# Crystals that contain zinc: band gaps

The table lists band gaps for 11 crystals that contain zinc, calculated with B3PW91 in VASP. Structural relaxation was carried out in advance with r2SCAN, and the values were calculated for those structures. The mean atomic mass is not a result of the calculations, but follows directly from the chemical formula.

| crystal | mean atomic mass (u) | band gap (eV) |
|---|---|---|
| ZnAlNO (Pmc2_1) | 30.59 | 3.8 |
| ZnInNO (Pmc2_1) | 52.55 | 1.6 |
| Ta2ZnO6 (P4_2/mnm) | 58.14 | 4.7 |
| Zn2Cd2TeS3 (R3m) | 72.42 | 0.9 |
| Zn6SeS5 (P3m1) | 52.63 | 3.1 |
| Cu2ZnSnS4 (I-42m) | 54.93 | 1.5 |
| Cu2ZnSnS4 (I-4) | 54.93 | 1.6 |
| Cu2ZnSnSe4 (I-4) | 78.38 | 1.0 |
| ZnGaNO (Pmc2_1) | 41.28 | 2.9 |
| Cu2ZnSnSe4 (I-42m) | 78.38 | 0.9 |
| ZnS (P6_3mc) | 48.72 | 3.7 |

The series ZnAlNO 3.8 eV, ZnGaNO 2.9 eV, ZnInNO 1.6 eV differs in a single element, taken from successive rows of one group, and its band gap drops with every step. There is a general tendency for a larger band gap to go with a lower mean atomic mass. The comparison of Ta2ZnO6 with ZnInNO runs against the tendency: the band gap of Ta2ZnO6 is larger (4.7 eV against 1.6 eV), whereas its mean atomic mass is higher (58.14 u against 52.55 u). Averaged over the 4 crystals that contain tin, the band gap is 1.2 eV, while the remaining crystals average 3.0 eV.